Here you find 9 crystals that contain phosphorus with their static permittivity and effective hole mass, each calculated with PBEsol in VASP 6.6.1.

| crystal | structure | static relative permittivity | hole mass (mₑ) |
|---|---|---|---|
| Ga4AsP3 | Cm | 13.33 | 0.18 |
| AlGa4AsP4 | Imm2 | 12.70 | 0.21 |
| Mg2GeSnP4 | I-4 | 12.07 | 0.29 |
| Al5As3P2 | I-4m2 | 11.12 | 0.30 |
| Al3InP4 | Amm2 | 11.26 | 0.30 |
| Au3PS3 | R3c | 11.11 | 0.96 |
| Zn2GaPN4 | I-4 | 10.30 | 1.00 |
| ScZn2PN4 | I-4 | 11.49 | 1.38 |
| YScP2O8 | I-4m2 | 11.12 | 2.65 |

YScP2O8 has the largest effective hole mass in the table, 2.65 mₑ, and Ga4AsP3 has the smallest, 0.18 mₑ. The effective hole mass and the static permittivity mostly move in opposite directions: where the effective hole mass is larger, the static permittivity is usually lower.

Compare ScZn2PN4 and Al5As3P2: the effective hole mass is 1.38 mₑ for ScZn2PN4 and 0.30 mₑ for Al5As3P2, while the static permittivity is 11.49 and 11.12. So ScZn2PN4 has the larger effective hole mass but a higher static permittivity. If you average the effective hole mass over the 3 crystals that contain arsenic, you get 0.23 mₑ. For the remaining crystals you get 1.10 mₑ.